For 8 crystals of space group R3m, the table gives the volume per atom and density. These are calculated values, obtained with SevenNet-l3i5 in SevenNet 0.13.0. The mean atomic mass in the table is taken from the formula, not from the calculations.

| crystal | volume per atom (Å³) | mean atomic mass (u) | density (g/cm³) |
|---|---|---|---|
| Zn2Hg3Se2S3 | 25.67 | 98.7 | 6.383 |
| Al3BSb4 | 27.25 | 72.3 | 4.408 |
| ZnCdTe2 | 32.91 | 108.2 | 5.462 |
| LiGaSe2 | 24.31 | 58.7 | 4.007 |
| Al8SbAs3P4 | 22.82 | 42.9 | 3.121 |
| Al3GaSb3As | 28.42 | 73.9 | 4.316 |
| Bi3Sb5 | 33.98 | 154.5 | 7.548 |
| HfTi2Cr2N5 | 9.73 | 44.8 | 7.652 |

Of all entries, Bi3Sb5 has the largest volume per atom (33.98 Å³) and HfTi2Cr2N5 has the smallest volume per atom (9.73 Å³). There is a general tendency for a larger volume per atom to go with a higher mean atomic mass. Do not expect it to hold for every pair. A case that breaks the pattern is Al3BSb4. Its volume per atom of 27.25 Å³ is larger than the 25.67 Å³ of Zn2Hg3Se2S3, and yet its mean atomic mass, at 72.3 u, is lower than the 98.7 u of Zn2Hg3Se2S3.